Minimum optical phonon frequency, transverse speed of sound and density for a set of crystals of space group Pm

The table below lists the minimum optical phonon frequency, transverse speed of sound and density of 10 crystals of space group Pm. All values were calculated with MACE-MPA-0 in MACE 0.3.16.

| crystal | min. optical phonon at Γ (cm⁻¹) | transverse speed of sound (km/s) | density (g/cm³) |
|---|---|---|---|
| FeCoNi2B4 | 157.06 | 3.92 | 7.27 |
| VNi3Si4 | 127.84 | 3.24 | 5.63 |
| Ni6Pd2Si7Ge | 91.07 | 3.15 | 6.68 |
| Ga7InAs8 | 50.98 | 2.37 | 5.10 |
| CoPd2PtGe4 | 74.81 | 2.23 | 10.04 |
| NiPt7Si5Ge3 | 31.41 | 2.21 | 11.97 |
| In3AsPN | 46.08 | 2.20 | 5.52 |
| Mg4ZnCdAs4 | 44.96 | 2.12 | 4.37 |
| Pd2PtIrGe4 | 64.90 | 2.07 | 11.27 |
| In4SbAs2P | 38.75 | 1.94 | 5.20 |

The minimum optical phonon frequency ranges from 31.41 cm⁻¹ for NiPt7Si5Ge3 to 157.06 cm⁻¹ for FeCoNi2B4. The minimum optical phonon frequency and the transverse speed of sound tend to go together in this table: a higher minimum optical phonon frequency usually comes with a higher transverse speed of sound. The trend does not hold for Pd2PtIrGe4 and NiPt7Si5Ge3. The minimum optical phonon frequency is 64.90 cm⁻¹ for Pd2PtIrGe4 and 31.41 cm⁻¹ for NiPt7Si5Ge3, while the transverse speed of sound is 2.07 km/s and 2.21 km/s respectively, so the transverse speed of sound of Pd2PtIrGe4 is lower. The mean minimum optical phonon frequency is 101.84 cm⁻¹ for the 4 crystals that contain nickel and 53.41 cm⁻¹ for all others.